We have now completed PBEsol calculations in the unnamed code for 14 crystals that contain gallium, and the table below gives the resulting minimum direct gap, effective electron mass, bulk modulus and Young's modulus for each of them.

| crystal | structure | minimum direct gap (eV) | electron mass (mₑ) | bulk modulus (GPa) | Young's modulus (GPa) |
|---|---|---|---|---|---|
| Lu4ScAl2GaO12 | R3 | 3.70 | 0.43 | 182.57 | 210.29 |
| Al3Ga2AsP4 | R3m | 1.54 | 0.33 | 82.72 | 117.96 |
| GaAgO2 | R-3m | 1.84 | 0.33 | 156.13 | 134.38 |
| AlGa3O6 | R3 | 3.50 | 0.27 | 224.98 | 277.06 |
| KNaGa2Te4 | I422 | 0.52 | 0.22 | 22.85 | 32.51 |
| AlGaIn2O6 | Cm | 1.54 | 0.22 | 164.19 | 135.90 |
| Ga3AlN4 | Pm | 2.36 | 0.21 | 192.05 | 276.13 |
| GaInO3 | R3c | 1.77 | 0.18 | 176.12 | 198.36 |
| GaIn3Cd2O8 | R-3m | 1.04 | 0.16 | 145.59 | 130.48 |
| Al2GaIn2N5 | R3m | 0.70 | 0.12 | 165.38 | 202.52 |
| Mg2GaAgTe4 | I-42m | 1.18 | 0.12 | 41.57 | 37.15 |
| Al2GaIn3N6 | Cm | 0.65 | 0.10 | 159.26 | 189.78 |
| AlGa5As3P3 | Cm | 1.04 | 0.10 | 77.02 | 116.85 |
| Ga2AsP | P-4m2 | 1.04 | 0.07 | 76.84 | 119.09 |

As the minimum direct gap becomes larger, the effective electron mass generally becomes larger as well, though a few crystals may depart from this pattern. This tendency does not hold everywhere. Mg2GaAgTe4 has a larger minimum direct gap than KNaGa2Te4 (1.18 eV against 0.52 eV), yet its effective electron mass of 0.12 mₑ is smaller than the 0.22 mₑ of KNaGa2Te4. The effective electron mass ranges from 0.07 mₑ for Ga2AsP up to 0.43 mₑ for Lu4ScAl2GaO12.